# Crystals of three elements: elastic constant C33, effective electron mass and Grüneisen parameter

For 14 crystals of three elements, elastic constant C33, effective electron mass and Grüneisen parameter were calculated with PBEsol in VASP 6.6.1, and the table gives the results.

\begin{tabular}{lrrr}
\hline
crystal & C33 (GPa) & electron mass (mₑ) & Grüneisen parameter at 300 K \\
\hline
GaInP2 (R3m) & 148.87 & 0.1 & 0.7 \\
MgZnTe2 (R3m) & 76.07 & 0.1 & 0.6 \\
Zn2TeS (P-4m2) & 82.80 & 0.1 & 0.9 \\
Pb3Te2S (P-3m1) & 68.45 & 0.1 & 2.2 \\
Zn2BeS3 (P3m1) & 167.33 & 0.2 & 0.8 \\
ZnGeO3 (R-3) & 264.50 & 0.2 & 1.5 \\
MgGeP2 (I-42d) & 78.64 & 0.4 & 0.4 \\
SrBi2O6 (P-31m) & 80.65 & 0.4 & 0.7 \\
Mg2SnS3 (P-3m1) & 127.59 & 0.4 & 1.9 \\
LiYSe2 (R-3m) & 68.79 & 0.4 & 1.6 \\
KSbO3 (R-3) & 88.06 & 0.4 & 1.1 \\
MgGeS3 (R-3) & 119.80 & 0.5 & 1.3 \\
ZrSnSe4 (I-4) & 26.69 & 0.7 & 0.5 \\
NaRhO2 (R-3m) & 163.09 & 0.8 & 1.4 \\
\hline
\end{tabular}

At the ends of the elastic constant C33 range stand ZrSnSe4, with 26.69 GPa, and ZnGeO3, with 264.50 GPa. Knowing the Grüneisen parameter of a crystal here says little about its elastic constant C33. Averaged over the 3 crystals that contain germanium, the elastic constant C33 is 154.31 GPa, against 99.85 GPa for the rest.